# Crystals that contain selenium: density, effective electron mass and band gap

Below, 13 crystals that contain selenium with their density, effective electron mass and band gap, each value calculated at the PBE level in VASP.

| crystal | structure | density (g/cm³) | electron mass (mₑ) | band gap (eV) |
|---|---|---|---|---|
| ZnCd2Te2Se | Imm2 | 5.4 | 0.055 | 0.48 |
| TlBiTeSe | C2/m | 7.7 | 0.109 | 0.39 |
| Zn4Cd4TeSeS6 | Fmm2 | 4.7 | 0.113 | 0.81 |
| CdPb4Te4Se | R3m | 7.7 | 0.151 | 0.71 |
| AlGaIn2Se6 | Cm | 5.2 | 0.153 | 0.50 |
| Mg4Te2SeS | Pm | 3.3 | 0.214 | 1.54 |
| Mg2PbSe2S | P-3m1 | 5.4 | 0.325 | 1.07 |
| ZnPbSe2 | P3m1 | 5.8 | 0.375 | 0.75 |
| RbK3Se2Br12 | P-4m2 | 3.5 | 0.402 | 1.69 |
| RbAgSe | I4/mmm | 3.6 | 0.419 | 1.48 |
| LuScTa2Se8 | Cm | 6.1 | 0.510 | 0.67 |
| LaTlSeS | R3m | 6.0 | 0.833 | 1.93 |
| Na3PSe3 | P2_13 | 3.1 | 4.843 | 2.11 |

There is a positive tendency between band gap and effective electron mass. Where the band gap is larger, the effective electron mass is mostly larger too. Compare Mg4Te2SeS with LuScTa2Se8: band gap 1.54 eV against 0.67 eV, so Mg4Te2SeS has the larger band gap. Its effective electron mass, 0.214 mₑ, is still smaller than the 0.510 mₑ of LuScTa2Se8. Of all entries, Na3PSe3 has the largest effective electron mass, at 4.843 mₑ. ZnCd2Te2Se has the smallest, at 0.055 mₑ.